# Crystals of three elements: elastic constant C33, Young's modulus and elastic constant C11

The following table holds calculated elastic constant C33, Young's modulus and elastic constant C11 for 7 crystals of three elements. Quantum ESPRESSO was used with LDA for all of them.

```
crystal,C33 (GPa),Young's modulus (GPa),C11 (GPa)
CsGaF4 (I-4m2),38.06,30.7,53.8
ZnHg2Te3 (I-4m2),64.00,46.0,77.1
LiBS2 (P3m1),134.94,62.5,124.3
HfSeS (P3m1),46.87,69.1,137.9
TiSiC2 (P3m1),379.58,206.1,355.2
TiSi4C5 (R3m),490.06,236.0,443.4
Y3InN4 (R-3m),331.20,266.2,344.9
```

No crystal in the table has a Young's modulus above that of Y3InN4, which is 266.2 GPa. No crystal has one below that of CsGaF4, which is 30.7 GPa. Crystals with a higher Young's modulus mostly have a higher elastic constant C11 as well. Compare Y3InN4 with TiSiC2. Y3InN4 has a Young's modulus of 266.2 GPa, TiSiC2 one of 206.1 GPa. Still, Y3InN4 has a lower elastic constant C11, with 344.9 GPa against 355.2 GPa.